## Calculated volume per atom, elastic constant C44, Young's modulus and transverse speed of sound of crystals that contain hafnium

For 10 crystals that contain hafnium, the volume per atom, elastic constant C44, Young's modulus and transverse speed of sound were calculated with UPET at the PET-OMat-S+D3(BJ) level and are given in the table.

| crystal | structure | volume per atom (Å³) | C44 (GPa) | Young's modulus (GPa) | transverse speed of sound (km/s) |
|---|---|---|---|---|---|
| Cs4ZrHfBr12 | R-3m | 35.810 | 5.24 | 15 | 1.137 |
| Hf2AgIrSn2 | R3m | 21.430 | 46.21 | 135 | 2.103 |
| HfPtGe | half-Heusler | 19.114 | 74.58 | 160 | 2.150 |
| HfPtSi | half-Heusler | 18.357 | 81.59 | 190 | 2.447 |
| Hf3Si3N8 | P-6 | 13.397 | 37.93 | 110 | 2.486 |
| HfSO | P2_13 | 15.020 | 59.83 | 154 | 2.637 |
| BaHfFe2O6 | R3 | 12.603 | 45.13 | 158 | 2.972 |
| Hf3Si3N8 | R-3m | 10.720 | 64.18 | 214 | 3.133 |
| HfNiSi | half-Heusler | 15.552 | 92.29 | 245 | 3.215 |
| Hf3Si3N8 | R3 | 11.562 | 83.80 | 207 | 3.282 |

Crystals with a higher Young's modulus mostly also have a higher elastic constant C44. One exception is Hf3Si3N8 (R-3m). Its Young's modulus is higher than that of HfPtSi (214 GPa against 190 GPa), but its elastic constant C44, 64.18 GPa, is lower than that of HfPtSi, 81.59 GPa. The mean elastic constant C44 is 71.96 GPa for the 5 crystals that contain silicon and 46.20 GPa for all other crystals in the table.